**Crystals that contain sulfur: volume per atom and density**

UPET was used with PET-OMAD-S to calculate volume per atom and density. The calculations cover 8 crystals that contain sulfur. The table below gives the results. The mean atomic mass is not a calculated result. It follows directly from the chemical formula.

| crystal | structure | volume per atom (Å³) | density (g/cm³) | mean atomic mass (u) |
|---|---|---|---|---|
| Hg8Se3S5 | P3m1 | 26.597 | 7.81 | 125.1 |
| Pb2Se3S | Fmm2 | 25.386 | 7.45 | 113.9 |
| LaLuS3 | Pnma | 23.741 | 5.74 | 82.0 |
| Sn4Te2SeS5 | Cm | 25.523 | 5.26 | 80.8 |
| Nb2BiAsS4 | P-3m1 | 19.946 | 6.22 | 74.7 |
| ZrHfSi2S2 | P4mm | 16.384 | 6.59 | 65.0 |
| V2MoS6 | P4_2/mnm | 16.905 | 4.26 | 43.4 |
| Mg3Zn5S8 | Pm | 20.440 | 3.33 | 41.0 |

In this table, a larger volume per atom tends to go with a higher mean atomic mass. The tendency has exceptions. Mg3Zn5S8 and ZrHfSi2S2 are an example of an exception. Although the volume per atom of Mg3Zn5S8 is larger, at 20.440 Å³ against 16.384 Å³, its mean atomic mass is lower, at 41.0 u against 65.0 u.

The 3 crystals that contain selenium have a mean volume per atom of 25.835 Å³. The other crystals have a mean volume per atom of 19.483 Å³. The volume per atom ranges from 16.384 Å³ for ZrHfSi2S2 to 26.597 Å³ for Hg8Se3S5. These calculations do not show whether all of the crystals can be made. Some of them exist only on paper.